## Table of calculated band gap and mean nearest-neighbour distance: crystals of three elements

For 13 crystals of three elements, the band gap and mean nearest-neighbour distance were calculated with PBEsol+D3(BJ) using GPAW, and the results are given in the table. The mean atomic mass is not a result of the calculations but follows directly from the chemical formula.

```
crystal,structure,mean atomic mass (u),band gap (eV),mean nearest-neighbour distance (Å)
AlBN2,P-6m2,16,2.15,1.656
Na3LiO2,Pn-3m,18,2.58,2.288
Al3GaP4,P-43m,34,1.47,2.352
AlInO3,R3c,38,2.52,1.928
AlGa2P3,P3m1,43,1.44,2.352
GaInO3,R-3,47,1.75,1.999
MgSiAs2,I-42d,51,0.95,2.403
AlAuO2,P6_3/mmc,64,0.68,1.965
Zn3BeTe4,P3m1,89,1.66,2.521
BaCa2Sb2,P-3m1,92,1.01,3.168
In2CdSe4,I-42m,94,0.66,2.592
ZnCdTe2,P-4m2,108,0.99,2.645
Sn2SbI,P3m1,122,0.00,3.022
```

- Crystals with a larger band gap tend to have a lower mean atomic mass.
- The tendency does not hold for GaInO3 and Al3GaP4. With a band gap of 1.75 eV, GaInO3 exceeds Al3GaP4 (1.47 eV), but its mean atomic mass, 47 u, is higher than that of Al3GaP4, 34 u.
- For the remaining crystals the mean band gap is 1.15 eV, whereas for the 4 crystals that contain oxygen it is 1.88 eV.